# Computed values for crystals of space group Cm: formation energy, density, Young's modulus and longitudinal speed of sound

The following data cover 13 crystals of space group Cm. Their formation energy, density, Young's modulus and longitudinal speed of sound were calculated with SevenNet-0, using SevenNet 0.13.0.

| crystal | formation energy (eV/atom) | density (g/cm³) | Young's modulus (GPa) | longitudinal speed of sound (km/s) |
|---|---|---|---|---|
| Al4BP5 | -0.48 | 2.417 | 98.85 | 7.8 |
| Zn3In2GeO8 | -1.56 | 6.048 | 127.83 | 5.9 |
| Al4BSb3As2 | -0.12 | 4.290 | 61.85 | 4.6 |
| Al4As3P | -0.53 | 3.313 | 94.70 | 6.2 |
| MgZn2Cd2O5 | -1.52 | 5.434 | 84.05 | 5.3 |
| HfSiN2O | -1.84 | 5.810 | 148.57 | 5.6 |
| Al2Ga4As3P3 | -0.45 | 4.055 | 81.13 | 5.3 |
| Hf2Sn2SeS7 | -0.96 | 5.144 | 44.53 | 3.3 |
| Sc2Ge2Te5 | -0.70 | 5.418 | 46.79 | 3.3 |
| AlIn5Sb6 | -0.12 | 5.199 | 34.44 | 3.3 |
| Mg3Zn3Cd2O8 | -1.78 | 4.807 | 86.89 | 5.6 |
| CuAgSi4As6 | -0.04 | 4.611 | 40.89 | 4.2 |
| Sc2AlGaSiO8 | -2.79 | 4.091 | 158.49 | 7.5 |

On the whole, a higher longitudinal speed of sound goes with a higher Young's modulus. Al4As3P is an exception: its longitudinal speed of sound is higher than that of HfSiN2O (6.2 km/s against 5.6 km/s), yet its Young's modulus is lower (94.70 GPa against 148.57 GPa). The comparison of CuAgSi4As6 with Sc2Ge2Te5 gives a further exception. The longitudinal speed of sound is 4.2 km/s for CuAgSi4As6 and 3.3 km/s for Sc2Ge2Te5, so CuAgSi4As6 has the higher longitudinal speed of sound, yet its Young's modulus of 40.89 GPa is lower than the value of 46.79 GPa for Sc2Ge2Te5. The mean Young's modulus is 121.17 GPa for the 5 crystals that contain oxygen and 62.90 GPa for the remainder. Of the crystals listed, Sc2AlGaSiO8 has the highest Young's modulus (158.49 GPa) and AlIn5Sb6 the lowest Young's modulus (34.44 GPa).